**Volume per atom and Fermi velocity across crystals of two elements**

Calculated volume per atom and Fermi velocity for 10 crystals of two elements follow. Method: r2SCAN+D3(BJ), program: unnamed code.

```
crystal             volume per atom (Å³)  mean Fermi velocity (×10⁵ m/s)
SnSe2 (R3m)                       24.986                             4.3
TiGe2 (Immm)                      15.660                             6.3
BiI (P6_3/mmc)                    46.359                             4.9
NbAl2 (P6/mmm)                    15.923                             4.4
TaC (rock salt)                   11.005                            10.1
BiI (zinc blende)                 51.751                             3.7
HfRh3 (Cu3Au type)                14.820                             4.7
AuPt3 (I4/mmm)                    15.562                             3.3
InS (rock salt)                   22.027                             8.1
Ag3Au (I4/mmm)                    16.930                            13.5
```

Fermi velocity is highest for Ag3Au, at 13.5 ×10⁵ m/s, and lowest for AuPt3, at 3.3 ×10⁵ m/s. In this set, volume per atom does not follow Fermi velocity in any clear way.